The table lists 16 films with (001) faces together with their mean nearest-neighbour distance and work function, calculated with LDA in CP2K 2026.2.

| crystal | crystal structure | film | mean nearest-neighbour distance (Å) | work function (eV) |
|---|---|---|---|---|
| TiN(001) | rock salt | 10.6 Å | 2.0417 | 3.23 |
| CoGe(001) | P2_13 | 9.3 Å | 2.3084 | 4.50 |
| In5As3P2(001) | – | 14 Å, P at the surface | 2.6874 | 4.76 |
| NiB(001) | Cmcm | 7.4 Å | 1.9023 | 5.37 |
| NiSi(001) | P2_13 | 6.7 Å | 2.2686 | 4.77 |
| TiSi(001) | Pnma | 5.0 Å | 2.4341 | 4.48 |
| AlIn2As3(001) | – | 8 Å, In at the surface | 2.6521 | 4.50 |
| Ni(001) | fcc | 5.2 Å | 2.3895 | 5.11 |
| In2Ni3Bi2(001) | C2/m | 10.2 Å | 2.5309 | 4.48 |
| In3Cu2(001) | – | 11 Å, Cu at the surface | 2.6647 | 4.44 |
| MnSe(001) | rock salt | 7.7 Å | 2.5773 | 4.20 |
| AlNi4Si3(001) | – | 11 Å, Al at the surface | 2.2455 | 3.98 |
| In5As3N2(001) | – | 14 Å, N at the surface | 2.4771 | 4.86 |
| CdO(001) | rock salt | 4.7 Å | 2.3241 | 5.26 |
| Al(001) | fcc | 10.1 Å | 2.8039 | 4.42 |
| TiSi2(001) | Cmcm | 9.0 Å | 2.4417 | 4.72 |

The mean nearest-neighbour distance ranges from 1.9023 Å for NiB(001) to 2.8039 Å for Al(001). The mean nearest-neighbour distance gives no reliable indication of the work function in this set.